Calculated substitution energy, distance to the site's neighbours and change in volume per atom for point defects in crystals that contain gallium

For 16 point defects in crystals that contain gallium, the substitution energy, distance to the site's neighbours and change in volume per atom given here come from PET-OMat-S+D3(BJ) calculations run in UPET.

```json
[
  {"crystal": "GaAl3N4", "crystal structure": "P-43m", "defect": "Pb-doped, cell of 32 atoms", "substitution energy (eV)": 5.84, "mean distance to neighbours (Å)": 2.158, "change in volume (%)": 3.2},
  {"crystal": "Al5GaN6", "crystal structure": "P31m", "defect": "C-doped, cell of 36 atoms", "substitution energy (eV)": 4.42, "mean distance to neighbours (Å)": 1.915, "change in volume (%)": 1.2},
  {"crystal": "MgGaInO4", "crystal structure": "R3m", "defect": "Pb-doped, cell of 28 atoms", "substitution energy (eV)": 2.24, "mean distance to neighbours (Å)": 2.348, "change in volume (%)": 2.4},
  {"crystal": "Ga2S3", "crystal structure": "Cc", "defect": "As-doped, cell of 40 atoms", "substitution energy (eV)": 2.00, "mean distance to neighbours (Å)": 2.417, "change in volume (%)": 1.0},
  {"crystal": "AlGa4As5", "crystal structure": "I-4", "defect": "Pb-doped, cell of 40 atoms", "substitution energy (eV)": 1.73, "mean distance to neighbours (Å)": 2.707, "change in volume (%)": 1.9},
  {"crystal": "AlGa3P4", "crystal structure": "P-43m", "defect": "Cd-doped, cell of 32 atoms", "substitution energy (eV)": 1.69, "mean distance to neighbours (Å)": 2.499, "change in volume (%)": 1.4},
  {"crystal": "Al6GaP7", "crystal structure": "Cm", "defect": "Cd-doped, cell of 42 atoms", "substitution energy (eV)": 1.65, "mean distance to neighbours (Å)": 2.518, "change in volume (%)": 1.1},
  {"crystal": "AlGa5Sb2As4", "crystal structure": "Cm", "defect": "Pb-doped, cell of 24 atoms", "substitution energy (eV)": 1.47, "mean distance to neighbours (Å)": 2.758, "change in volume (%)": 3.2},
  {"crystal": "AlGaIn2P4", "crystal structure": "P3m1", "defect": "Ge-doped, cell of 32 atoms", "substitution energy (eV)": 1.43, "mean distance to neighbours (Å)": 2.422, "change in volume (%)": 0.2},
  {"crystal": "Ga3InSe3S", "crystal structure": "P3m1", "defect": "P-doped, cell of 32 atoms", "substitution energy (eV)": 1.35, "mean distance to neighbours (Å)": 2.337, "change in volume (%)": -1.0},
  {"crystal": "Al2GaInP4", "crystal structure": "Pm", "defect": "Pb-doped, cell of 32 atoms", "substitution energy (eV)": 1.33, "mean distance to neighbours (Å)": 2.583, "change in volume (%)": 0.5},
  {"crystal": "GaAs", "crystal structure": "zinc blende", "defect": "Bi-doped, cell of 32 atoms", "substitution energy (eV)": 1.15, "mean distance to neighbours (Å)": 2.665, "change in volume (%)": 2.2},
  {"crystal": "Ga2TeSe", "crystal structure": "P6_3mc", "defect": "Zn-doped, cell of 32 atoms", "substitution energy (eV)": 0.54, "mean distance to neighbours (Å)": 2.566, "change in volume (%)": -0.9},
  {"crystal": "Ga5InAs6", "crystal structure": "P3m1", "defect": "Zn-doped, cell of 48 atoms", "substitution energy (eV)": 0.40, "mean distance to neighbours (Å)": 2.443, "change in volume (%)": -0.3},
  {"crystal": "GaInSb2", "crystal structure": "P1", "defect": "As-doped, cell of 36 atoms", "substitution energy (eV)": -0.26, "mean distance to neighbours (Å)": 2.592, "change in volume (%)": -1.2},
  {"crystal": "GaS", "crystal structure": "P6_3/mmc", "defect": "Al-doped, cell of 32 atoms", "substitution energy (eV)": -0.46, "mean distance to neighbours (Å)": 2.341, "change in volume (%)": 0.0}
]
```

For the 6 crystals that contain indium, the mean change in volume per atom comes to 0.1 %, while the other crystals give 1.4 %. A higher substitution energy generally goes with a larger change in volume per atom across these crystals. The tendency does not hold for C-doped Al5GaN6 and Pb-doped AlGa5Sb2As4. With a higher substitution energy (4.42 eV against 1.47 eV), C-doped Al5GaN6 still has a smaller change in volume per atom (1.2 % against 3.2 %). The comparison of As-doped Ga2S3 with Bi-doped GaAs gives one more exception. Although As-doped Ga2S3 has the higher substitution energy of the two, 2.00 eV against 1.15 eV, its change in volume per atom of 1.0 % is smaller than the 2.2 % found for Bi-doped GaAs.

The defects are neutral, and their energies are for atoms exchanged with the pure elements.